**Point defects in crystals that contain sulfur: defect formation energy and gap between filled and empty levels**

For 7 point defects in crystals that contain sulfur, the defect formation energy and gap between filled and empty levels below were calculated with PBEsol using ABINIT 10.8.3.

```
crystal	crystal structure	defect	defect formation energy (eV)	gap between filled and empty levels (eV)
LiSbS3	R3c	S vacancy, cell of 29 atoms	0.0	0.25
Li2S	I4/mmm	S interstitial, −1% biaxial strain in the (001) plane, cell of 49 atoms	1.5	2.48
Hg2SeS	P-4m2	Hg vacancy, cell of 31 atoms	1.9	0.00
PbS	rock salt	S vacancy, cell of 31 atoms	2.1	0.00
Zn4Hg2SeS5	R3m	Hg vacancy (next to 3 S and 1 Se), cell of 35 atoms	2.1	0.00
Zn2SeS	Cm	Se interstitial, cell of 25 atoms	2.7	1.01
Zn3SeS2	I-4m2	Se vacancy, −1.5% biaxial strain in the (001) plane, cell of 29 atoms	3.2	1.86
```

The Se vacancy in Zn3SeS2 has the highest defect formation energy in the table (3.2 eV), the S vacancy in LiSbS3 the lowest defect formation energy (0.0 eV). The gap between filled and empty levels shows no clear dependence on the defect formation energy in these data. Crystals that contain zinc (3 in the table) average 2.7 eV in defect formation energy, the remaining ones 1.4 eV. Each defect is neutral, and its energy is for exchange of atoms with the pure elements.